Calculations with PBEsol in GPAW 26.7.0 gave effective hole mass and minimum direct gap for 13 crystals that contain lead, as tabulated below. Before the calculations, each structure was relaxed with PBE. The mean atomic mass needs no calculation. It is fixed by the formula.

| crystal | structure | mean atomic mass (u) | hole mass (mₑ) | minimum direct gap (eV) |
|---|---|---|---|---|
| Ta2PbO6 | R3 | 74 | 2.385 | 2.97 |
| Nb2PbO6 | R3 | 54 | 2.159 | 2.53 |
| SnPbO3 | C2/m | 75 | 1.164 | 1.44 |
| TlPbI3 | Cmcm | 158 | 0.814 | 2.07 |
| TiSnPb2O6 | I4mm | 68 | 0.699 | 2.09 |
| Pb2SeS | R3m | 131 | 0.621 | 1.12 |
| ScNbPb2O6 | Amm2 | 65 | 0.612 | 2.76 |
| Ti2SnPbO6 | P4mm | 52 | 0.567 | 2.09 |
| ZnPb2Te2S | P3m1 | 128 | 0.503 | 0.90 |
| Zn3PbTe4 | P3m1 | 114 | 0.352 | 1.07 |
| SiPbC2 | P-4m2 | 65 | 0.249 | 1.10 |
| MgPb2SeS2 | P3m1 | 97 | 0.212 | 0.73 |
| GePb2SeS2 | P3m1 | 105 | 0.179 | 0.45 |

The table shows a tendency for minimum direct gap to be larger where effective hole mass is larger. An exception: SnPbO3 has an effective hole mass of 1.164 mₑ against 0.612 mₑ for ScNbPb2O6, so the larger value, but a minimum direct gap of 1.44 eV against 2.76 eV, which is smaller.